Young's modulus and minimum optical phonon frequency in a set of crystals that contain oxygen

What follows is a table of 11 crystals that contain oxygen with their Young's modulus and minimum optical phonon frequency. None of the values is measured. All were calculated at the PBEsol level using VASP.

| crystal | structure | Young's modulus (GPa) | min. optical phonon at Γ (cm⁻¹) |
|---|---|---|---|
| WMoO6 | P2_1/m | 224.00 | -613 |
| SrZrSeO2 | P4/mmm | 155.05 | -160 |
| Ba2YBiO6 | Fm-3m | 182.87 | -121 |
| BaNaNb2O6 | P4/mmm | 267.71 | 61 |
| SiGeS2O2 | C2 | 52.48 | 70 |
| HfSi2GeO8 | C2/m | 367.45 | 81 |
| ZrHfO4 | P-4m2 | 199.88 | 98 |
| Lu2AsPO8 | I-4m2 | 184.07 | 100 |
| MgZnO2 | Pmm2 | 114.98 | 113 |
| TiSi3O8 | Cmmm | 428.05 | 142 |
| ZrSiO4 | I-4m2 | 171.93 | 162 |

The minimum optical phonon frequency spans from -613 cm⁻¹ for WMoO6 up to 162 cm⁻¹ for ZrSiO4. If we set the Young's modulus against the minimum optical phonon frequency, no clear pattern emerges for these crystals. Any negative frequency listed below represents an imaginary one. So wherever such a value appears, the structure is not stable in the form considered.